**Maximum shift of a host atom and outward shift of the neighbours of sulfur vacancies in crystals that contain sulfur**

Using PET-OMat-S+D3(BJ) in UPET 0.3.1, we calculated the maximum shift of a host atom and outward shift of the neighbours of 8 sulfur vacancies in crystals that contain sulfur, and the results are listed below.

```json
[
  {"crystal": "AsPS3", "crystal structure": "P2_1/c", "defect": "S vacancy (site 3 of 3), cell of 39 atoms", "max. shift of a host atom (Å)": 0.68, "mean outward shift of neighbours (Å)": -0.346},
  {"crystal": "MgZn5S6", "crystal structure": "Cm", "defect": "S vacancy (site 4 of 6), cell of 35 atoms", "max. shift of a host atom (Å)": 0.58, "mean outward shift of neighbours (Å)": -0.250},
  {"crystal": "W3MoSe3S5", "crystal structure": "Cm", "defect": "S vacancy (site 3 of 5), cell of 23 atoms", "max. shift of a host atom (Å)": 0.05, "mean outward shift of neighbours (Å)": -0.029},
  {"crystal": "InS", "crystal structure": "–", "defect": "S vacancy, sheet, cell of 35 atoms", "max. shift of a host atom (Å)": 0.29, "mean outward shift of neighbours (Å)": -0.258},
  {"crystal": "BeS", "crystal structure": "zinc blende", "defect": "S vacancy, cell of 53 atoms", "max. shift of a host atom (Å)": 0.14, "mean outward shift of neighbours (Å)": -0.139},
  {"crystal": "TiSnSeS3", "crystal structure": "P3m1", "defect": "S vacancy (site 2 of 3), cell of 23 atoms", "max. shift of a host atom (Å)": 0.33, "mean outward shift of neighbours (Å)": 0.322},
  {"crystal": "PtSnS4", "crystal structure": "P2/m", "defect": "S vacancy (next to 1 Pt and 2 Sn), cell of 23 atoms", "max. shift of a host atom (Å)": 0.72, "mean outward shift of neighbours (Å)": 0.043},
  {"crystal": "WMo3Se5S3", "crystal structure": "P3m1", "defect": "S vacancy (site 3 of 3), cell of 35 atoms", "max. shift of a host atom (Å)": 0.13, "mean outward shift of neighbours (Å)": 0.023}
]
```

For maximum shift of a host atom, the extremes are the S vacancy in PtSnS4 (0.72 Å), with the largest value, and the S vacancy in W3MoSe3S5 (0.05 Å), with the smallest value. No clear pattern connects outward shift of the neighbours with maximum shift of a host atom across the table. Of the crystals listed, 3 contain selenium. Their mean maximum shift of a host atom is 0.17 Å, while the others have a mean of 0.48 Å.